## Calculated mean nearest-neighbour distance and formation energy of crystals of four elements

19 crystals of four elements listed. Their mean nearest-neighbour distance and formation energy were calculated with SevenNet-l3i5+D3(BJ), run in SevenNet 0.13.0. The mean atomic mass column comes from the formula, not from the calculations.

```
crystal               mean nearest-neighbour distance (Å)  formation energy (eV/atom)  mean atomic mass (u)
Al2BiPO8 (P222)                                    1.7350                      -1.755                    35
NbInGe2O8 (I-4m2)                                  1.8200                      -1.855                    40
HfZn4SiO8 (I-4)                                    1.8420                      -2.097                    43
K3Ta3B2O12 (P-62m)                                 1.8494                      -2.688                    44
CsNa2BO3 (Pmmn)                                    1.8899                      -2.041                    34
MgZnGe2O6 (Pmc2_1)                                 1.9303                      -1.848                    33
Be2InN2Cl (P-6m2)                                  1.9467                      -0.501                    33
MgZn4CdO6 (Cm)                                     1.9967                      -1.575                    41
Sc2GaInO6 (R3)                                     2.0307                      -2.661                    37
MgZnSn2O6 (Pmc2_1)                                 2.0375                      -1.856                    42
SrTi2PbO6 (Amm2)                                   2.0397                      -2.801                    49
Sr2TiSnO6 (Pmm2)                                   2.1063                      -2.770                    44
Ba2LuSbO6 (Fm-3m)                                  2.2174                      -2.840                    67
SrCaPb2O6 (P4/mmm)                                 2.2961                      -1.625                    64
GaAgSeS (I2_12_12_1)                               2.3910                      -0.484                    72
Ga4TeSe2S (P3m1)                                   2.4718                      -0.506                    75
LaBiS2O (P4/nmm)                                   2.5228                      -1.891                    86
ZrSnSeS3 (P3m1)                                    2.5942                      -1.000                    64
GaIn5Sb3As3 (Cm)                                   2.6414                      -0.114                   103
```

Largest value of mean nearest-neighbour distance is for GaIn5Sb3As3 (2.6414 Å). Smallest is for Al2BiPO8 (1.7350 Å). Trend: larger mean nearest-neighbour distance, higher mean atomic mass. It holds for most rows, not all. Sc2GaInO6 and K3Ta3B2O12 go against this. Mean nearest-neighbour distance: 2.0307 Å for Sc2GaInO6, 1.8494 Å for K3Ta3B2O12. Mean atomic mass: 37 u for Sc2GaInO6, 44 u for K3Ta3B2O12. So Sc2GaInO6 has the larger mean nearest-neighbour distance but the lower mean atomic mass.